For 11 crystals of space group P3m1 that contain phosphorus, we report the formation energy, lattice parameter a and density as obtained from calculations with PET-MAD-S 1.6+D3(BJ), run in UPET 0.3.1. The mean atomic mass is included for reference and comes from the formula, not from the calculations. These results do not establish that all of the crystals can be made. Some of them exist only on paper.

| crystal | formation energy (eV/atom) | mean atomic mass (u) | a (Å) | density (g/cm³) |
|---|---|---|---|---|
| In4SbAs2P | -0.2903 | 95.2 | 4.31 | 5.5 |
| AlGa2SbP2 | -0.3485 | 58.4 | 3.99 | 4.3 |
| In6As5P | -0.3566 | 91.2 | 4.26 | 5.5 |
| Ga2PN | -0.3590 | 46.1 | 3.50 | 5.0 |
| In2AsP | -0.3593 | 83.9 | 4.22 | 5.2 |
| Ga6As5P | -0.4373 | 68.7 | 3.95 | 5.2 |
| AlGaIn2P4 | -0.4489 | 56.3 | 3.99 | 4.1 |
| Ga7InP8 | -0.4740 | 53.2 | 3.86 | 4.3 |
| Al2GaP2N | -0.5856 | 33.3 | 3.58 | 3.3 |
| Al6As5P | -0.6048 | 47.3 | 3.97 | 3.5 |
| YGaP2 | -0.7318 | 55.1 | 4.09 | 3.6 |

Among the crystals listed, the highest formation energy belongs to In4SbAs2P (-0.2903 eV/atom) and the lowest formation energy to YGaP2 (-0.7318 eV/atom). Looking at the density and the formation energy side by side, the two tend to increase together: a higher density mostly comes with a higher formation energy. One departure from this trend is In2AsP: its density of 5.2 g/cm³ is higher than that of AlGa2SbP2 (4.3 g/cm³), yet its formation energy, -0.3593 eV/atom, is lower than the -0.3485 eV/atom of AlGa2SbP2. Another case of this kind involves YGaP2 and Al2GaP2N. With 3.6 g/cm³, the density of YGaP2 is higher than the 3.3 g/cm³ found for Al2GaP2N, and yet the formation energy of YGaP2 (-0.7318 eV/atom) is lower than that of Al2GaP2N (-0.5856 eV/atom). In the series Al6As5P -0.6048 eV/atom, Ga6As5P -0.4373 eV/atom, In6As5P -0.3566 eV/atom, where only one element changes as it moves down its group, the formation energy rises at every step.